A table of mean nearest-neighbour distance and density of states near the Fermi level for crystals that contain arsenic

We used CP2K with LDA to calculate the mean nearest-neighbour distance and density of states near the Fermi level of 15 crystals that contain arsenic, and the table summarizes what came out.

\begin{tabular}{lrr}
\hline
crystal & mean nearest-neighbour distance (Å) & DOS within 0.2 eV of the Fermi level (states/eV per atom) \\
\hline
Mn2AsN (P-6m2) & 2.096 & 0.730 \\
Ni2AsPSe6 (Cm) & 2.321 & 0.663 \\
CsYNi4As4 (C2/m) & 2.437 & 0.604 \\
Mn2BiAs (P-6m2) & 2.572 & 0.572 \\
Mo2AsP (Pmc2\_1) & 2.465 & 0.537 \\
CaFe2As2 (I4/mmm) & 2.429 & 0.481 \\
BSbAs2 (P-3m1) & 2.291 & 0.326 \\
Cd6SbAs3 (R-3m) & 2.731 & 0.311 \\
YCuAs2 (P4/nmm) & 2.628 & 0.248 \\
Al4As2PN (Pmm2) & 2.103 & 0.174 \\
AlGaAsN (Pmm2) & 2.079 & 0.147 \\
ScIn2AsP2 (P-6m2) & 2.538 & 0.130 \\
In3As2N (P3m1) & 2.383 & 0.129 \\
In4As3N (Pmm2) & 2.389 & 0.048 \\
Ga5Sb4As (R3m) & 2.563 & 0.034 \\
\hline
\end{tabular}

Within this table, the density of states near the Fermi level and the mean nearest-neighbour distance show no clear relation to each other. The highest density of states near the Fermi level in the table belongs to Mn2AsN, at 0.730 states/eV per atom, while Ga5Sb4As has the lowest, at 0.034 states/eV per atom.